This table contains 12 crystals of space group Immm that contain selenium together with their density and minimum direct gap, each calculated with r2SCAN as implemented in VASP 6.6.1.

```json
[
  {"crystal": "Ca5Se4S", "density (g/cm³)": 3.55, "minimum direct gap (eV)": 2.801},
  {"crystal": "Ba3Se2S", "density (g/cm³)": 4.70, "minimum direct gap (eV)": 2.594},
  {"crystal": "Pb5Se2S3", "density (g/cm³)": 7.71, "minimum direct gap (eV)": 0.674},
  {"crystal": "Mg5Se4S", "density (g/cm³)": 3.94, "minimum direct gap (eV)": 2.473},
  {"crystal": "Ca2MgSe3", "density (g/cm³)": 3.88, "minimum direct gap (eV)": 3.175},
  {"crystal": "Mg5Zn2Se7", "density (g/cm³)": 4.78, "minimum direct gap (eV)": 1.042},
  {"crystal": "Ba5Se4S", "density (g/cm³)": 4.78, "minimum direct gap (eV)": 2.469},
  {"crystal": "Pb5Se4S", "density (g/cm³)": 7.95, "minimum direct gap (eV)": 0.672},
  {"crystal": "Hf2SeN2", "density (g/cm³)": 8.89, "minimum direct gap (eV)": 2.396},
  {"crystal": "Y2Se3", "density (g/cm³)": 4.69, "minimum direct gap (eV)": 2.242},
  {"crystal": "Pb3TeSe2", "density (g/cm³)": 8.02, "minimum direct gap (eV)": 0.676},
  {"crystal": "Sc2Se3", "density (g/cm³)": 4.41, "minimum direct gap (eV)": 1.587}
]
```

- Among the listed crystals, the density is highest for Hf2SeN2 (8.89 g/cm³) and lowest for Ca5Se4S (3.55 g/cm³).
- With some exceptions, the crystals with a higher density are those with a smaller minimum direct gap.
- One deviation concerns Ba5Se4S and Sc2Se3: with 4.78 g/cm³ against 4.41 g/cm³, Ba5Se4S has the higher density, yet its minimum direct gap, 2.469 eV, is larger than the 1.587 eV of Sc2Se3.
- Hf2SeN2 and Pb5Se2S3 also depart from the trend. Hf2SeN2 has the higher density (8.89 g/cm³ against 7.71 g/cm³) but the larger minimum direct gap (2.396 eV against 0.674 eV).
- A mean density of 7.89 g/cm³ is found for the 3 crystals that contain lead, and one of 4.85 g/cm³ for the rest.
- Mg5Zn2Se7 and Y2Se3 have nearly the same density (4.78 g/cm³ and 4.69 g/cm³) but clearly different values of minimum direct gap (1.042 eV and 2.242 eV).